For 8 films that contain cobalt, we calculate the density of states near the Fermi level and maximum atomic spin moment with LDA, running the calculations in the unnamed code, and collect the results in the table below.

```
crystal           crystal structure                    film  DOS within 0.2 eV of the Fermi level (states/eV per atom)  max. spin moment of an atom (μB)
Fe3CoB2(110)                   Fmm2                   7.0 Å                                                       0.87                               2.3
Fe3CoNiPt(11-20)               P3m1                   6.0 Å                                                       1.01                               2.7
FeCo2Pt(010)                   C2/m                   5.2 Å                                                       1.16                               2.8
FeCo2Pt3(11-20)                   –  8 Å, Fe at the surface                                                       1.20                               3.0
Co2Ni2Pd(110)                  I4mm                   7.1 Å                                                       1.26                               1.9
CoPt(11-20)                    R-3m                   8.0 Å                                                       1.31                               2.0
Co2NiPt3(11-20)                   –  8 Å, Ni at the surface                                                       1.44                               1.9
Co2Pt3Ir(11-20)                   –  8 Å, Ir at the surface                                                       1.46                               1.8
```

FeCo2Pt3(11-20) has the largest maximum atomic spin moment in the table, 3.0 μB, while Co2Pt3Ir(11-20) has the smallest, 1.8 μB. Crystals with a larger maximum atomic spin moment mostly have a lower density of states near the Fermi level. With a maximum atomic spin moment of 3.0 μB, FeCo2Pt3(11-20) outranks Fe3CoB2(110) at 2.3 μB. Its density of states near the Fermi level, however, comes out higher: 1.20 states/eV per atom for FeCo2Pt3(11-20) against 0.87 states/eV per atom for Fe3CoB2(110). The 4 crystals that contain iron have a mean maximum atomic spin moment of 2.7 μB, while the others average 1.9 μB.